# Crystals of space group Cmmm, density and mean nearest-neighbour distance

The table lists the density and mean nearest-neighbour distance of 16 crystals of space group Cmmm, calculated with SevenNet-l3i5+D3(BJ) in SevenNet. The column of mean atomic mass is derived from the formula and is not a result of the calculations.

```
crystal	density (g/cm³)	mean atomic mass (u)	mean nearest-neighbour distance (Å)
Si3GeO8	4.78	23.7	1.78
Ti3SiO8	4.22	25.0	1.86
Si3SnO8	5.14	27.6	1.81
ZrSiO4	4.83	30.6	1.86
TiGeO4	5.08	30.7	1.92
ZrSiGe2O8	5.43	32.7	1.88
ScNbO4	4.62	33.6	2.02
ZrTiO4	4.75	33.8	2.00
HfTi3O8	5.66	37.5	1.97
TiSnO4	5.56	38.4	1.99
BaSrO4	5.14	48.2	1.88
BaSrZr2O6	5.68	50.3	2.24
RbHf2AlS4O2	5.12	63.0	2.25
Ta2O5	7.48	63.1	1.94
HfI2F2	5.02	94.1	2.33
Cs2Sn2I3Br3	4.37	112.4	3.16
```

The mean nearest-neighbour distance and the mean atomic mass tend to rise together. Compare ScNbO4 with BaSrO4: the mean nearest-neighbour distance is 2.02 Å and 1.88 Å, so ScNbO4 has the larger mean nearest-neighbour distance. The mean atomic mass of ScNbO4 (33.6 u) is nevertheless lower than that of BaSrO4 (48.2 u).